## Table of work function and density of states near the Fermi level: films with (100) faces

The table gives work function and density of states near the Fermi level for 8 films with (100) faces, calculated with AM05 in Quantum ESPRESSO. Before these calculations, each structure was relaxed using PBE.

| crystal | crystal structure | film | work function (eV) | DOS within 0.2 eV of the Fermi level (states/eV per atom) |
|---|---|---|---|---|
| ZrGe(100) | Pnma | 14.2 Å | 2.731 | 0.51 |
| Ta3V2W5(100) | – | 8 Å, V at the surface | 3.640 | 1.17 |
| Ti2Ta3W5(100) | – | 8 Å, Ti at the surface | 3.647 | 1.27 |
| ZrTiSi2(100) | Pmn2_1 | 7.5 Å | 3.694 | 0.57 |
| Ta3Nb2W5(100) | – | 8 Å, Nb at the surface | 3.804 | 1.06 |
| TaW(100) | – | 8 Å, Ta at the surface | 3.898 | 1.04 |
| MoO2(100) | P4_2/mnm | 11.7 Å | 4.635 | 0.68 |
| WP(100) | – | 9 Å, P at the surface | 4.915 | 0.56 |

In this set, the work function does not follow the density of states near the Fermi level in any clear way. Of the crystals listed, WP(100) has the largest work function (4.915 eV). The smallest belongs to ZrGe(100) (2.731 eV).